**Point defects in crystals that contain phosphorus: defect formation energy, maximum shift of a host atom and outward shift of the neighbours**

We calculated the defect formation energy, maximum shift of a host atom and outward shift of the neighbours of 16 point defects in crystals that contain phosphorus with PET-OMat-S, using UPET, and list them in the table.

| crystal | crystal structure | defect | defect formation energy (eV) | max. shift of a host atom (Å) | mean outward shift of neighbours (Å) |
|---|---|---|---|---|---|
| In6As5P | P3m1 | As vacancy (site 4 of 5), cell of 35 atoms | 2.12 | 0.22 | -0.2 |
| Ga4As3P | P-43m | P vacancy, cell of 31 atoms | 3.15 | 0.13 | -0.1 |
| Ga5InP6 | Pmm2 | P vacancy (site 1 of 4), cell of 23 atoms | 3.16 | 0.26 | -0.1 |
| Ga2AsP | P-4m2 | P-on-As antisite, cell of 32 atoms | -0.18 | 0.07 | -0.1 |
| GaIn2As2P | P3m1 | Ga-on-As antisite (next to 3 Ga and 1 In), cell of 24 atoms | 1.67 | 0.05 | 0.0 |
| Al3Ga2AsP4 | Cm | P-on-Al antisite (site 2 of 3), cell of 30 atoms | 2.90 | 0.05 | 0.0 |
| Ga7Sb2As4P | R3m | As-on-Ga antisite (site 5 of 7), cell of 42 atoms | 1.73 | 0.13 | 0.1 |
| AlIn2AsP2 | P3m1 | Al-on-P antisite (next to 1 Al and 3 In), cell of 24 atoms | 2.72 | 0.23 | 0.1 |
| CoP3 | Im-3 | P-on-Co antisite, cell of 32 atoms | 3.78 | 0.13 | 0.1 |
| MnP | Pnma | P-on-Mn antisite, cell of 32 atoms | 1.75 | 0.22 | 0.1 |
| AlIn2SbP2 | Imm2 | In-on-Al antisite, cell of 30 atoms | 0.40 | 0.17 | 0.2 |
| AlPS4 | I-4 | Al-on-P antisite, cell of 30 atoms | 0.56 | 0.22 | 0.2 |
| Al3AsP2 | P3m1 | Al-on-P antisite (site 2 of 2), −1.2% biaxial strain in the (0001) plane, cell of 24 atoms | 3.87 | 0.27 | 0.2 |
| GaIn3P4 | P-43m | In-on-P antisite, cell of 32 atoms | 2.43 | 0.28 | 0.2 |
| Cu3PS4 | Pmn2_1 | S-on-Cu antisite (site 2 of 2), cell of 32 atoms | 2.13 | 0.62 | 0.2 |
| Ga2In2SbP3 | Cmm2 | Sb-on-Ga antisite, cell of 32 atoms | 1.65 | 0.37 | 0.2 |

Knowing the defect formation energy of one of these crystals tells us little about its maximum shift of a host atom. The highest defect formation energy belongs to the Al-on-P antisite in Al3AsP2 (3.87 eV) and the lowest to the P-on-As antisite in Ga2AsP (-0.18 eV). The mean defect formation energy is 1.26 eV for the 3 crystals that contain antimony and 2.31 eV for those that do not. Although the defect formation energy of the Ga-on-As antisite in GaIn2As2P (1.67 eV) is close to that of the Sb-on-Ga antisite in Ga2In2SbP3 (1.65 eV), their maximum shifts of a host atom differ clearly: 0.05 Å against 0.37 Å. All defects considered here are neutral, with energies given for atoms exchanged with the pure elements.